# Table of volume per atom and c-axis product of resistivity and mean free path for crystals of three elements

We calculate the volume per atom and c-axis product of resistivity and mean free path of 6 crystals of three elements with PBEsol, using the unnamed code, and collect the results in the table below.

| crystal | volume per atom (Å³) | c-axis product of resistivity and mean free path (×10⁻¹⁶ Ω m²) |
|---|---|---|
| Ti2InCu (I4/mmm) | 16.037 | 11.78 |
| VMoN (I4_1md) | 10.943 | 12.79 |
| MgZr2Ti (P4/mmm) | 20.903 | 14.39 |
| TiWC (I-4m2) | 12.631 | 16.54 |
| Ti2NbRu3 (P4/mmm) | 14.551 | 25.04 |
| CaGaN (P4/nmm) | 15.523 | 72.29 |

MgZr2Ti has the largest volume per atom in the table, 20.903 Å³, and VMoN has the smallest, 10.943 Å³. The c-axis product of resistivity and mean free path and the volume per atom show no clear relation in this table.